### Calculated defect formation energy, outward shift of the neighbours and maximum shift of a host atom, silicon vacancies

Here we collect defect formation energy, outward shift of the neighbours and maximum shift of a host atom of 14 silicon vacancies, each value calculated with MACE-MPA-0 using MACE 0.3.16.

| crystal | crystal structure | defect | defect formation energy (eV) | mean outward shift of neighbours (Å) | max. shift of a host atom (Å) |
|---|---|---|---|---|---|
| Zn2SiGeN4 | Pc | Si vacancy, cell of 31 atoms | 10.5 | 0.2 | 0.28 |
| Sc2ZnSiO6 | P2_1/c | Si vacancy, cell of 39 atoms | 12.2 | 0.2 | 0.32 |
| CeCo2Si2 | I4/mmm | Si vacancy, cell of 24 atoms | 3.3 | 0.0 | 0.09 |
| W2MoSi6 | Fmmm | Si vacancy (next to 3 Mo, 5 Si and 2 W), cell of 26 atoms | 2.0 | 0.0 | 0.09 |
| NiPtIr2Si4 | Pm | Si vacancy (site 3 of 4), cell of 31 atoms | 2.3 | 0.0 | 0.15 |
| NiPtSi2 | P4mm | Si vacancy (next to 2 Ni, 4 Pt and 4 Si), cell of 31 atoms | 0.9 | 0.0 | 0.15 |
| Si2Ge | Cm | Si vacancy (site 1 of 8), cell of 23 atoms | 2.3 | -0.2 | 0.25 |
| Si11Ge | P3m1 | Si vacancy (site 10 of 11), cell of 35 atoms | 2.8 | -0.2 | 0.35 |
| Si3Ge | R3m | Si vacancy (next to 1 Ge and 3 Si), cell of 27 atoms | 2.5 | -0.2 | 0.34 |
| Si7Ge3 | Cm | Si vacancy (site 2 of 7), cell of 29 atoms | 2.5 | -0.3 | 0.49 |
| Si3Sn | P3m1 | Si vacancy (next to 1 Si and 3 Sn), cell of 35 atoms | 0.8 | -0.3 | 0.45 |
| Si6Ge5Sn | P3m1 | Si vacancy (site 4 of 6), cell of 35 atoms | 2.4 | -0.5 | 1.94 |
| Si2Ge3 | R3m | Si vacancy (site 3 of 4), cell of 29 atoms | 2.6 | -0.5 | 1.90 |
| Si7Ge | Amm2 | Si vacancy (site 3 of 5), cell of 31 atoms | 2.2 | -0.6 | 2.03 |

Mean maximum shift of a host atom: 0.95 Å for the 8 crystals that contain germanium, 0.21 Å for all others. The table shows the outward shift of the neighbours mostly running against the maximum shift of a host atom: larger maximum shift of a host atom, smaller outward shift of the neighbours. Not every pair follows the pattern. For the Si vacancy in Zn2SiGeN4 and the Si vacancy in CeCo2Si2, the maximum shifts of a host atom are 0.28 Å and 0.09 Å, so the Si vacancy in Zn2SiGeN4 has the larger maximum shift of a host atom, yet the outward shifts of the neighbours are 0.2 Å and 0.0 Å, and the outward shift of the neighbours of the Si vacancy in Zn2SiGeN4 is the larger one. Defect energies refer to neutral defects, with atoms exchanged with the pure elements.